Calculated volume per atom, minimum direct gap and density of elemental crystals

This table lists the volume per atom, minimum direct gap and density of 6 elemental crystals, calculated with rev-vdW-DF2 in CP2K 2026.2.

| crystal | structure | volume per atom (Å³) | minimum direct gap (eV) | density (g/cm³) |
|---|---|---|---|---|
| N | Pa-3 | 21.41 | 7.37 | 1.09 |
| O | P3_221 | 12.26 | 3.52 | 2.17 |
| S | P3_221 | 23.64 | 1.87 | 2.25 |
| C | diamond | 5.72 | 5.69 | 3.49 |
| C | Ia-3 | 5.65 | 2.62 | 3.53 |
| Se | P3_221 | 28.10 | 0.91 | 4.67 |

The largest minimum direct gap in the table belongs to N, at 7.37 eV, and the smallest minimum direct gap belongs to Se, at 0.91 eV. The density and the minimum direct gap mostly move in opposite directions, so a higher density usually means a smaller minimum direct gap. C (diamond) doesn't follow this tendency: its density is higher than that of O (3.49 g/cm³ against 2.17 g/cm³), yet its minimum direct gap is larger (5.69 eV against 3.52 eV). With a density of 3.49 g/cm³ for C (diamond) and 3.53 g/cm³ for C (Ia-3), the two are almost level, yet their values of minimum direct gap differ clearly, at 5.69 eV and 2.62 eV.